Crystals that contain titanium: effective hole mass and volume per atom

Listed here are 10 crystals that contain titanium with their effective hole mass and volume per atom, all calculated with LAK using VASP 6.6.1.

\begin{tabular}{lrrr}
\hline
crystal & structure & hole mass (mₑ) & volume per atom (Å³) \\
\hline
BaTiAl2O6 & P4/mmm & 2.02 & 10.5 \\
TiSiC2 & P3m1 & 1.78 & 11.9 \\
Hf3TiO8 & I-42m & 1.71 & 11.1 \\
Mg2TiGeO6 & R3 & 1.65 & 10.1 \\
Ti3GeO8 & P2 & 1.63 & 10.2 \\
Sr2TiO4 & I4/mmm & 1.53 & 14.0 \\
BaTiS3 & P3m1 & 1.04 & 24.6 \\
TiSnPb2O6 & R3m & 0.84 & 13.3 \\
TiSnPb2O6 & P4mm & 0.68 & 13.6 \\
ZrTiPb2O6 & I4mm & 0.59 & 14.1 \\
\hline
\end{tabular}

- The values of effective hole mass span the interval between ZrTiPb2O6, with 0.59 mₑ, and BaTiAl2O6, with 2.02 mₑ.
- On the whole, a larger effective hole mass goes with a smaller volume per atom.
- The tendency does not hold for TiSiC2 and Ti3GeO8. Here the crystal with the larger effective hole mass, TiSiC2 (1.78 mₑ against 1.63 mₑ), has the larger volume per atom (11.9 Å³ against 10.2 Å³).
- The mean effective hole mass is 0.70 mₑ for the 3 crystals that contain lead and 1.62 mₑ for the remainder.